## Crystals of space group Fd-3m and their volume per atom and density

For 8 crystals of space group Fd-3m we compute the volume per atom and density with LDA, using VASP 6.6.1, and collect the results in the table below. The formula of each crystal fixes its mean atomic mass, so this column is not a computed result.

| crystal | mean atomic mass (u) | volume per atom (Å³) | density (g/cm³) |
|---|---|---|---|
| Y2Ru2O7 | 45 | 11.34 | 6.552 |
| Ru2Bi2O7 | 67 | 11.98 | 9.228 |
| RbMo2O6 | 41 | 14.73 | 4.675 |
| CsW2O6 | 66 | 15.09 | 7.297 |
| TiTe2 | 101 | 25.55 | 6.567 |
| GeSnTe2 | 112 | 27.91 | 6.641 |
| HfTe2 | 145 | 28.71 | 8.363 |
| RbSbP2 | 67 | 45.24 | 2.470 |

Crystals with a higher mean atomic mass mostly have a larger volume per atom as well. One exception concerns GeSnTe2 and RbSbP2: GeSnTe2 has the higher mean atomic mass, 112 u compared with 67 u, but its volume per atom, 27.91 Å³, is smaller than the 45.24 Å³ of RbSbP2. The mean volume per atom is 13.29 Å³ among the 4 crystals that contain oxygen and 31.85 Å³ among the others. RbSbP2 shows the largest volume per atom in the table (45.24 Å³), while Y2Ru2O7 shows the smallest (11.34 Å³). The mean atomic mass hardly separates CsW2O6 from RbSbP2 (66 u against 67 u), but the volume per atom does: 15.09 Å³ for CsW2O6, 45.24 Å³ for RbSbP2.